For 9 crystals that contain oxygen, the net spin moments per atom were calculated with optB88-vdW in VASP, and the results are collected in the following table. The geometries had been obtained in advance by relaxation with r2SCAN. The column of mean atomic masses is derived from the formulae and does not depend on the calculations.

| crystal | mean atomic mass (u) | net moment per atom (μB) |
|---|---|---|
| Hf2VWO8 (Cmmm) | 60.0 | 0.251 |
| Ca2RuO4 (Cmce) | 35.0 | 0.196 |
| HfRuPb2O6 (P4/mmm) | 79.0 | 0.142 |
| TaRuPb2O6 (P4/mmm) | 79.2 | 0.100 |
| Ti2VWO8 (Cmmm) | 38.2 | 0.245 |
| ScRuBi2O6 (P4/mmm) | 66.0 | 0.118 |
| VO2 (Pnma) | 27.6 | 0.334 |
| SrRuO3 (I4/mcm) | 47.3 | 0.354 |
| Mg2VO3 (Immm) | 24.6 | 0.000 |

The values of the net spin moment per atom extend from 0.000 μB, obtained for Mg2VO3, up to 0.354 μB, obtained for SrRuO3. No clear relation between the net spin moment per atom and the mean atomic mass can be discerned in this table.